### Calculated defect formation energy, outward shift of the neighbours and maximum shift of a host atom of point defects in crystals that contain lanthanum

We report the defect formation energy, outward shift of the neighbours and maximum shift of a host atom of 11 point defects in crystals that contain lanthanum, calculated at the MACE-MPA-0 level with MACE 0.3.16.

| crystal | crystal structure | defect | defect formation energy (eV) | mean outward shift of neighbours (Å) | max. shift of a host atom (Å) |
|---|---|---|---|---|---|
| CsLaS2 | R-3m | Cs vacancy, +2% biaxial strain in the (0001) plane, cell of 27 atoms | 2.37 | 0.058 | 0.150 |
| LaAl3Pd2 | P6/mmm | Pd-on-Al antisite, cell of 36 atoms | −0.27 | 0.011 | 0.129 |
| La2InNi2 | P4/mbm | Ni-on-In antisite, cell of 30 atoms | 1.22 | −0.063 | 0.229 |
| La5YO9 | R3 | O vacancy (site 5 of 5), cell of 29 atoms | 5.85 | 0.121 | 0.227 |
| La2BiSb | R-3m | Bi-on-Sb antisite, cell of 28 atoms | 0.43 | 0.027 | 0.028 |
| LaCuO2 | R-3m | Cu vacancy, cell of 31 atoms | 0.67 | 0.222 | 0.222 |
| Ba2LaTaCu2O8 | P4/mmm | O vacancy (next to 2 Ta), cell of 27 atoms | 4.17 | 0.096 | 0.497 |
| Ca3LaSi8 | P-4m2 | Ca vacancy (site 2 of 2), cell of 23 atoms | 2.62 | −0.019 | 0.061 |
| La2SiGe | Amm2 | La vacancy (7-fold site), cell of 31 atoms | 2.62 | 0.049 | 0.111 |
| LaP3O9 | C222_1 | O vacancy (site 1 of 5), cell of 25 atoms | 4.39 | −0.333 | 0.568 |
| LaYAl2O6 | R32 | O vacancy (6-fold site), cell of 39 atoms | 6.27 | 0.135 | 0.325 |

Across the table, the outward shift of the neighbours spans from −0.333 Å in the O vacancy in LaP3O9 up to 0.222 Å in the Cu vacancy in LaCuO2. The defect formation energy and the outward shift of the neighbours do not appear to be related in any systematic way here.